For 14 crystals of two elements, band gaps were computed with MS2, using GPAW, and are collected below. Structures were relaxed beforehand with rev-vdW-DF2. Mean atomic mass comes from the chemical formula, not from the calculations.

```json
[
  {"crystal": "PtSe2", "structure": "CdI2 type", "band gap (eV)": 0.000, "mean atomic mass (u)": 118},
  {"crystal": "MoTe2", "structure": "P6_3/mmc", "band gap (eV)": 0.768, "mean atomic mass (u)": 117},
  {"crystal": "AlN", "structure": "P6_3/mmc", "band gap (eV)": 1.993, "mean atomic mass (u)": 20},
  {"crystal": "WO2", "structure": "R3m", "band gap (eV)": 1.099, "mean atomic mass (u)": 72},
  {"crystal": "SiC", "structure": "Pmm2", "band gap (eV)": 0.000, "mean atomic mass (u)": 20},
  {"crystal": "TiSe2", "structure": "CdI2 type", "band gap (eV)": 0.000, "mean atomic mass (u)": 69},
  {"crystal": "GeS", "structure": "Pnma", "band gap (eV)": 1.229, "mean atomic mass (u)": 52},
  {"crystal": "GeS", "structure": "Cmcm", "band gap (eV)": 0.501, "mean atomic mass (u)": 52},
  {"crystal": "WTe2", "structure": "R3m", "band gap (eV)": 0.967, "mean atomic mass (u)": 146},
  {"crystal": "FeSe", "structure": "zinc blende", "band gap (eV)": 0.000, "mean atomic mass (u)": 67},
  {"crystal": "WSe2", "structure": "R3m", "band gap (eV)": 1.102, "mean atomic mass (u)": 114},
  {"crystal": "GeS", "structure": "wurtzite", "band gap (eV)": 0.972, "mean atomic mass (u)": 52},
  {"crystal": "PbO", "structure": "P4/nmm", "band gap (eV)": 1.181, "mean atomic mass (u)": 112},
  {"crystal": "WS2", "structure": "R3m", "band gap (eV)": 1.112, "mean atomic mass (u)": 83}
]
```

For this set, mean atomic mass shows no obvious dependence on band gap. Although WTe2 and GeS (wurtzite) hardly differ in band gap (0.967 eV versus 0.972 eV), their mean atomic mass values, 146 u and 52 u, are clearly different.

Down one group of the periodic table: WO2 1.099 eV, WS2 1.112 eV, WSe2 1.102 eV, WTe2 0.967 eV. The band gap neither rises nor falls all the way. The 4 crystals that contain selenium have a mean band gap of 0.276 eV, against 0.982 eV for the rest.